For each of 8 crystals that contain phosphorus, the workflow calculated the density, mean nearest-neighbour distance and density of states near the Fermi level with optB88-vdW, using VASP. The results are collected in the following table.

| crystal | structure | density (g/cm³) | mean nearest-neighbour distance (Å) | DOS within 0.2 eV of the Fermi level (states/eV per atom) |
|---|---|---|---|---|
| GaB2As2P | P3m1 | 4.7 | 2.14 | 0.08 |
| Ga2PN | P3m1 | 4.8 | 2.09 | 0.08 |
| Sb4PI | P4mm | 5.8 | 2.82 | 0.50 |
| NbP | WC type | 6.4 | 2.55 | 0.28 |
| Hg2PCl | P3m1 | 6.6 | 2.58 | 0.17 |
| HfCu2P2 | P-3m1 | 7.9 | 2.39 | 0.12 |
| GaPd5P | P4/mmm | 9.9 | 2.53 | 0.14 |
| GaAu5P | P4/mmm | 13.9 | 2.72 | 0.35 |

As a broad tendency, the crystals with a higher density of states near the Fermi level are also the ones with a larger mean nearest-neighbour distance, though not in every case. The tendency does not hold for NbP and Hg2PCl. Here the crystal with the higher density of states near the Fermi level is NbP (0.28 states/eV per atom against 0.17 states/eV per atom), but the mean nearest-neighbour distance of NbP (2.55 Å) is smaller than that of Hg2PCl (2.58 Å).